This table collects calculated Poisson's ratio, volume per atom and lattice parameter c for 18 crystals of the NiAs type. All values come from PET-MAD-S 1.6 calculations carried out in UPET 0.3.1.

\begin{tabular}{lrrr}
\hline
crystal & Poisson's ratio & volume per atom (Å³) & c (Å) \\
\hline
AlN & 0.196 & 8.4 & 4.8558 \\
TaC & 0.196 & 11.7 & 5.5122 \\
SiC & 0.196 & 8.3 & 4.7585 \\
NbP & 0.230 & 15.9 & 6.6877 \\
HfC & 0.255 & 13.2 & 5.7694 \\
NbS & 0.269 & 15.7 & 6.6817 \\
ThBi & 0.283 & 35.4 & 7.7364 \\
AlCu & 0.285 & 13.3 & 8.0709 \\
NaBr & 0.296 & 27.1 & 7.4655 \\
ZnCu & 0.306 & 12.5 & 8.2818 \\
AlP & 0.313 & 16.0 & 5.7274 \\
SiGe & 0.328 & 17.7 & 5.9772 \\
AlAs & 0.356 & 18.2 & 5.9977 \\
InN & 0.373 & 12.9 & 5.6457 \\
InAs & 0.402 & 23.3 & 6.8059 \\
GaAs & 0.421 & 19.2 & 6.3842 \\
GeSn & 0.428 & 24.5 & 6.8892 \\
CdTe & 0.455 & 28.6 & 7.1469 \\
\hline
\end{tabular}

There is a general tendency for the volume per atom to be larger in crystals with a higher Poisson's ratio. One exception is InN: its Poisson's ratio of 0.373 is higher than the 0.283 of ThBi, but its volume per atom, 12.9 Å³, is smaller than that of ThBi, 35.4 Å³. A mean Poisson's ratio of 0.216 is found for the 3 crystals that contain carbon, and one of 0.329 for the remainder.